## Point defects in crystals that contain bismuth: calculated defect formation energy and maximum shift of a host atom

Covered here: 16 point defects in crystals that contain bismuth, each with its defect formation energy and maximum shift of a host atom as calculated by PBEsol in GPAW.

| crystal | crystal structure | defect | defect formation energy (eV) | max. shift of a host atom (Å) |
|---|---|---|---|---|
| BiAs | R3m | B interstitial, cell of 33 atoms | 2.684 | 1.02 |
| BiSb3Te2Se4 | – | Se vacancy (site 1 of 4), sheet, cell of 19 atoms | 1.370 | 0.11 |
| PbBi2Se4 | – | Bi vacancy, sheet, cell of 27 atoms | 2.556 | 1.02 |
| SnBiSbTe4 | – | Te vacancy (next to 3 Sb and 3 Sn), sheet, cell of 27 atoms | 1.975 | 0.30 |
| Ge2BiSb3Te8 | Pm | Sb vacancy (next to 3 Sb and 3 Te), cell of 27 atoms | 0.812 | 0.30 |
| YPtBi | half-Heusler | B interstitial, cell of 25 atoms | 3.496 | 0.07 |
| ScGeBiTe4 | – | Ge-on-Te antisite (next to 3 Bi and 3 Ge), sheet, cell of 28 atoms | 1.720 | 0.29 |
| MnBi2Te4 | – | Bi-on-Mn antisite, sheet, cell of 28 atoms | 0.070 | 0.28 |
| Cs2AgBiF6 | Fm-3m | Cs vacancy, cell of 29 atoms | 3.873 | 0.16 |
| GeBi2Te4 | – | Ge-on-Bi antisite (site 1 of 2), sheet, cell of 28 atoms | 0.346 | 0.25 |
| BiSbSe3 | – | Bi-on-Se antisite (next to 3 Bi), sheet, cell of 35 atoms | 1.464 | 0.12 |
| ScBiSb2Te6 | – | Te vacancy (site 4 of 6), sheet, cell of 19 atoms | 1.924 | 0.30 |
| BiSbTe2Se | – | Te vacancy (site 3 of 4), sheet, cell of 19 atoms | 1.407 | 0.26 |
| Y2NiPdBi2 | R3m | Bi vacancy (4-fold site), cell of 23 atoms | 3.779 | 0.16 |
| BiSbTe3 | – | Te vacancy (next to 4 Bi and 2 Sb), sheet, cell of 19 atoms | 1.777 | 0.25 |
| Bi2BrClO2 | – | Br vacancy, sheet, cell of 23 atoms | 2.992 | 0.05 |

Here, maximum shift of a host atom and defect formation energy show no consistent connection. Energies refer to neutral defects and to atoms exchanged with the pure elements.